## Calculated mean nearest-neighbour distance and surface energy of films with (11-20) faces that contain carbon

The table below lists the mean nearest-neighbour distance and surface energy of 16 films with (11-20) faces that contain carbon, as calculated with PET-OMAD-S in UPET 0.3.1.

```
crystal	crystal structure	film	mean nearest-neighbour distance (Å)	surface energy (J/m²)
NbC(11-20)	P6_3/mmc	6.2 Å	2.12	3.06
Nb2CN(11-20)	R-3m	9.4 Å	2.12	2.81
ZrWC2(11-20)	P-6m2	4.6 Å	2.08	2.68
VSiC2(11-20)	R3m	6.2 Å	1.84	2.32
WSiC2(11-20)	R3m	6.2 Å	1.88	2.24
WC(11-20)	wurtzite	9.4 Å	2.01	2.15
NbSiC2(11-20)	R3m	4.8 Å	1.89	2.00
TiSiC2(11-20)	P3m1	6.5 Å	1.87	1.98
HfSiC2(11-20)	R3m	8.2 Å	1.93	1.51
Al4SiC2(11-20)	R-3m	3.6 Å	2.00	1.32
Y2C(11-20)	R-3m	5.4 Å	2.29	1.23
Si2GeSnC2(11-20)	P3m1	5.2 Å	1.96	1.13
SnGeSiC(11-20)	P3m1	7.4 Å	2.05	1.00
GeSnPb3C3(11-20)	P3m1	3.9 Å	2.19	0.76
Ge3C(11-20)	P3m1	5.3 Å	2.07	0.69
ZnGeSeC(11-20)	R3m	3.5 Å	2.00	0.51
```

No consistent connection is found between the mean nearest-neighbour distance and the surface energy of the crystals listed. WC(11-20) (mean nearest-neighbour distance 2.01 Å, surface energy 2.15 J/m²) and ZnGeSeC(11-20) (mean nearest-neighbour distance 2.00 Å, surface energy 0.51 J/m²) agree closely in the first property but not in the second. For the 5 crystals that contain germanium, the mean surface energy is 0.82 J/m². For the remaining crystals it is 2.12 J/m².